Computed density of states near the Fermi level and work function across films that contain zinc

The table lists the density of states near the Fermi level and work function of 6 films that contain zinc, calculated with PW91 in GPAW. Before these calculations, all structures had been relaxed with PBE.

```
crystal              crystal structure                     film  DOS within 0.2 eV of the Fermi level (states/eV per atom)  work function (eV)
Mn3Zn3Te4Se2(10-10)                  –  11 Å, Se at the surface                                                        0.3                5.01
MnZnTe2(10-10)                       –  11 Å, Te at the surface                                                        0.4                4.85
ZnCd(11-20)                    WC type                    7.3 Å                                                        0.4                4.08
Mn3Zn3Te4S2(10-10)                   –   11 Å, S at the surface                                                        0.5                5.23
ZnCuS2(010)                     Pmc2_1                   19.5 Å                                                        0.7                5.72
ZrHfZn2(110)                      P4mm                    8.7 Å                                                        0.9                3.86
```

Of all entries, ZnCuS2(010) has the largest work function, 5.72 eV, and ZrHfZn2(110) the smallest, 3.86 eV. Sorting by work function gives no clear order in density of states near the Fermi level.